## Mean nearest-neighbour distance and density of states near the Fermi level of sheets that contain tellurium

The numbers below are calculated, not measured. They give mean nearest-neighbour distance and density of states near the Fermi level for 11 sheets that contain tellurium, from PBEsol runs in VASP 6.6.1.

```
crystal     mean nearest-neighbour distance (Å)  DOS within 0.2 eV of the Fermi level (states/eV per atom)
Cd2TeSe                                   2.799                                                      0.240
AlInTe2Se                                 2.772                                                      0.291
ReWTe4                                    2.686                                                      0.352
NbRuTe4                                   2.672                                                      0.231
Zr3Te2Se3S                                2.669                                                      0.238
NbAlTe2Se2                                2.614                                                      0.329
ZrTiTeSe3                                 2.606                                                      0.265
PtMoTe2Se2                                2.549                                                      0.650
GaAgTeSe                                  2.543                                                      0.923
PtReTe2Se2                                2.533                                                      0.513
Cu2TeSe                                   2.428                                                      0.499
```

For mean nearest-neighbour distance, Cd2TeSe is at the top with 2.799 Å. Cu2TeSe is at the bottom with 2.428 Å. Mean nearest-neighbour distance and density of states near the Fermi level tend to go opposite ways. Where the mean nearest-neighbour distance is larger, the density of states near the Fermi level is usually lower. It doesn't hold for every pair. AlInTe2Se has a mean nearest-neighbour distance of 2.772 Å and Zr3Te2Se3S one of 2.669 Å. Still, the density of states near the Fermi level of AlInTe2Se (0.291 states/eV per atom) is higher than that of Zr3Te2Se3S (0.238 states/eV per atom).